# Surface energy and mean nearest-neighbour distance of films with (001) faces

Listed are 17 films with (001) faces. For each, surface energy and mean nearest-neighbour distance were calculated with SevenNet-0, using SevenNet.

| crystal | crystal structure | film | surface energy (J/m²) | mean nearest-neighbour distance (Å) |
|---|---|---|---|---|
| NbGe2(001) | I4/mmm | 17.0 Å | 0.70 | 2.799 |
| NaSb(001) | P2_1/c | 16.4 Å | 0.14 | 3.075 |
| HfO2(001) | P2_1/c | 10.5 Å | 1.39 | 2.002 |
| Si(001) | I4_1/amd | 16.5 Å | 0.63 | 2.461 |
| Zr3CN2(001) | Immm | 9.9 Å | 2.01 | 2.231 |
| CoCu(001) | P2/m | 14.2 Å | 1.53 | 2.436 |
| NiRuSiGe(001) | P2_1 | 9.4 Å | 1.07 | 2.378 |
| TiO2(001) | P2_1/c | 10.0 Å | 0.61 | 1.849 |
| ZnWO4(001) | P2/c | 10.0 Å | 0.92 | 1.888 |
| CoNiSi2(001) | P2_1 | 13.4 Å | 0.91 | 2.307 |
| ZnF2(001) | rutile | 6.3 Å | 0.56 | 1.943 |
| Co(001) | fcc | 8.7 Å | 2.13 | 2.483 |
| GeO2(001) | P4_12_12 | 9.1 Å | 1.35 | 1.732 |
| RbReO4(001) | I4_1/a | 16.2 Å | 0.15 | 1.961 |
| Ni2SiGe(001) | P2_1/m | 11.3 Å | 1.00 | 2.323 |
| ZnO(001) | rock salt | 17.1 Å | 0.56 | 2.153 |
| HfTiO4(001) | P2/c | 5.0 Å | 1.02 | 1.927 |

Mean nearest-neighbour distance: maximum 3.075 Å for NaSb(001), minimum 1.732 Å for GeO2(001). In this table, mean nearest-neighbour distance does not follow surface energy in any clear way.